Computed maximum atomic spin moment, density of states near the Fermi level and distance to the site's neighbours for point defects in crystals that contain cobalt

We calculate maximum atomic spin moment, density of states near the Fermi level and distance to the site's neighbours for 12 point defects in crystals that contain cobalt with PBEsol, running VASP, and list the results below.

| crystal | crystal structure | defect | max. spin moment of an atom (μB) | DOS within 0.4 eV of the Fermi level (states/eV per atom) | mean distance to neighbours (Å) |
|---|---|---|---|---|---|
| FeCoB2 | Amm2 | Mn-doped, cell of 24 atoms | 1.385 | 0.733 | 2.12 |
| Co5Cu | P-62m | 25% Ni | 1.587 | 0.903 | 2.44 |
| Fe9Co7 | Pm-3m | 5.56% Ru | 2.709 | 0.764 | 2.48 |
| Fe2Co3Cu3 | P-4m2 | 16.7% Ni | 2.663 | 0.831 | 2.48 |
| FeCo2Ni | P4/mmm | 12.5% Al | 2.572 | 1.015 | 2.49 |
| MnCo6Pt | P4/mmm | 8.33% Zn | 2.630 | 1.342 | 2.53 |
| Fe4CoNiPt2 | Amm2 | 12.5% Ga | 2.626 | 1.058 | 2.57 |
| Al2CoIr | P4/mmm | 25% Au | 0.561 | 0.374 | 2.61 |
| TiCoSi | P-62m | 16.7% Ru | 0.031 | 0.682 | 2.65 |
| TiNbAl3Co3 | R-3m | Mn-doped, cell of 32 atoms | 2.230 | 0.759 | 2.68 |
| Al4Co2NiIr | P4/mmm | Pd-doped, cell of 32 atoms | 0.470 | 0.394 | 2.69 |
| TiAlCoAg | P4mm | Hf-doped, −3.6% biaxial strain in the (001) plane, cell of 32 atoms | 0.005 | 0.744 | 2.80 |

We see a general tendency for a higher density of states near the Fermi level to go with a larger maximum atomic spin moment. Not every pair follows the pattern. For FeCo2Ni with 12.5% Al and Fe9Co7 with 5.56% Ru, the densities of states near the Fermi level are 1.015 states/eV per atom and 0.764 states/eV per atom, so FeCo2Ni with 12.5% Al has the higher density of states near the Fermi level, yet the maximum atomic spin moments are 2.572 μB and 2.709 μB, and the maximum atomic spin moment of FeCo2Ni with 12.5% Al is the smaller one. For the 5 entries that contain iron, the mean maximum atomic spin moment comes to 2.391 μB. The other entries give 1.073 μB. The maximum atomic spin moment is largest for Fe9Co7 with 5.56% Ru (2.709 μB) and smallest for Hf-doped TiAlCoAg (0.005 μB). Mn-doped FeCoB2 and Hf-doped TiAlCoAg have nearly the same density of states near the Fermi level (0.733 states/eV per atom and 0.744 states/eV per atom), but their maximum atomic spin moment differs clearly: 1.385 μB against 0.005 μB.